Here are the calculated band gap and effective electron mass for 7 crystals of space group P6_3mc, obtained with PBE in Quantum ESPRESSO 7.5.

```
crystal   band gap (eV)  electron mass (mₑ)
MgCd2S3            1.57                 0.2
CaHClO             5.28                 0.4
Ba3GaPO7           3.32                 0.5
Ba3AlPO7           3.38                 0.5
Ba3BPO7            3.44                 0.6
H4NF               5.94                 0.6
VGaC2              0.44                 0.8
```

VGaC2 has the largest effective electron mass in the table (0.8 mₑ). The smallest effective electron mass belongs to MgCd2S3 (0.2 mₑ). For this set, the effective electron mass and the band gap appear unrelated.